Using FLEUR with PBEsol, maximum atomic spin moment, density of states near the Fermi level and degree of spin polarisation near the Fermi level were calculated for 10 crystals that contain palladium. The table gives the results. Mean atomic mass follows from the chemical formula alone and is given for comparison.

\begin{tabular}{lrrrrr}
\hline
crystal & structure & mean atomic mass (u) & max. spin moment of an atom (μB) & DOS within 0.2 eV of the Fermi level (states/eV per atom) & degree of spin polarisation (\%) \\
\hline
AlNi6Pd & P4/mmm & 60.7 & 0.425 & 1.3 & 52.27 \\
CoNiPd2 & P-6m2 & 82.6 & 1.991 & 1.3 & 77.04 \\
Co3Pd2RuSi3 & Amm2 & 63.9 & 0.827 & 0.9 & 31.00 \\
MnFePdPt & Pmmm & 103.1 & 3.437 & 1.1 & 40.96 \\
Co2PdPt & Pmmm & 104.8 & 1.895 & 1.2 & 68.65 \\
MnFeNi5Pd & P4/mmm & 63.8 & 3.176 & 0.8 & 33.43 \\
Ni6PdPt & P4/mmm & 81.7 & 0.754 & 1.6 & 67.97 \\
CoNiPd2 & Pmmm & 82.6 & 1.978 & 1.2 & 71.11 \\
MnPd2Sb & Heusler & 97.4 & 3.909 & 0.4 & 15.36 \\
FePd6Pt & P4/mmm & 111.2 & 3.269 & 1.2 & 18.40 \\
\hline
\end{tabular}

Broadly, where the density of states near the Fermi level is higher, the degree of spin polarisation near the Fermi level is higher too. Compare AlNi6Pd with CoNiPd2 (Pmmm). The density of states near the Fermi level of AlNi6Pd is 1.3 states/eV per atom, that of CoNiPd2 (Pmmm) 1.2 states/eV per atom, and yet the degree of spin polarisation near the Fermi level of AlNi6Pd (52.27 %) is lower than that of CoNiPd2 (Pmmm) (71.11 %).

Some of these crystals exist only on paper. Calculations like these cannot say which ones can be made.